The table lists the ionisation energy, minimum direct gap and electron affinity of 10 films with (11-20) faces, calculated with HSE06@PBE in GPAW. The crystal structures were relaxed beforehand with PBE.

```
crystal,crystal structure,film,ionisation energy (eV),minimum direct gap (eV),electron affinity (eV)
LiGaS2(11-20),R3m,3.6 Å,7.26,4.31,2.97
Mg2ZnCdO4(11-20),P3m1,5.1 Å,6.85,3.11,3.76
ZnCd2SeS2(11-20),P3m1,6.2 Å,6.53,2.66,3.87
CsKBr2(11-20),R-3m,7.4 Å,6.11,4.62,1.49
Cd2TeSe(11-20),P3m1,9.1 Å,6.06,2.10,3.96
Zn2CdTe3(11-20),P3m1,6.7 Å,5.77,2.35,3.42
Al3SbAs2(11-20),P3m1,6.3 Å,5.50,0.78,4.75
YBiO3(11-20),P3m1,7.5 Å,5.25,3.91,1.47
Pb3TeSeS(11-20),P3m1,8.9 Å,5.16,1.80,3.44
BaAg2S2(11-20),P-3m1,6.6 Å,4.76,2.14,2.62
```

The largest minimum direct gap in the table belongs to CsKBr2(11-20) (4.62 eV), the smallest to Al3SbAs2(11-20) (0.78 eV). Minimum direct gap and electron affinity tend to move in opposite directions in this table. Compare Mg2ZnCdO4(11-20) with BaAg2S2(11-20): minimum direct gap 3.11 eV against 2.14 eV, electron affinity 3.76 eV against 2.62 eV. The minimum direct gap of Mg2ZnCdO4(11-20) is larger, yet its electron affinity is larger. Nearly equal minimum direct gap does not mean nearly equal electron affinity. For Cd2TeSe(11-20) and BaAg2S2(11-20) the minimum direct gap is 2.10 eV and 2.14 eV, the electron affinity 3.96 eV and 2.62 eV.